# Calculated electron affinity, mean nearest-neighbour distance and ionisation energy of sheets that contain bromine

The table below lists the electron affinity, mean nearest-neighbour distance and ionisation energy of 8 sheets that contain bromine, as calculated with rev-vdW-DF2 in Quantum ESPRESSO 7.5.

| crystal | form | electron affinity (eV) | mean nearest-neighbour distance (Å) | ionisation energy (eV) |
|---|---|---|---|---|
| PbBr2 | 3 layers | 4.515 | 3.0576 | 7.000 |
| SnPbBr4 | single layer | 4.431 | 3.0201 | 6.675 |
| CdBr2 | parallel, Br over Cd | 4.433 | 2.8007 | 7.353 |
| Sn2AsBr | single layer | 4.749 | 2.7731 | 5.300 |
| PbBrF | 2 layers | 4.502 | 2.7598 | 7.244 |
| InBr3 | 3 layers | 4.880 | 2.7120 | 7.303 |
| GePbPBr | single layer | 4.633 | 2.6417 | 5.401 |
| MoBr2O2 | single layer | 5.902 | 2.0372 | 7.021 |

Of all entries, the mean nearest-neighbour distance is largest for PbBr2 and smallest for MoBr2O2, the values being 3.0576 Å and 2.0372 Å respectively. Crystals with a larger electron affinity tend, on the whole, to have a smaller mean nearest-neighbour distance. The tendency does not hold for PbBr2 and CdBr2. With an electron affinity of 4.515 eV, PbBr2 exceeds CdBr2 (4.433 eV) in this respect, but its mean nearest-neighbour distance of 3.0576 Å is larger than that of CdBr2, which is 2.8007 Å.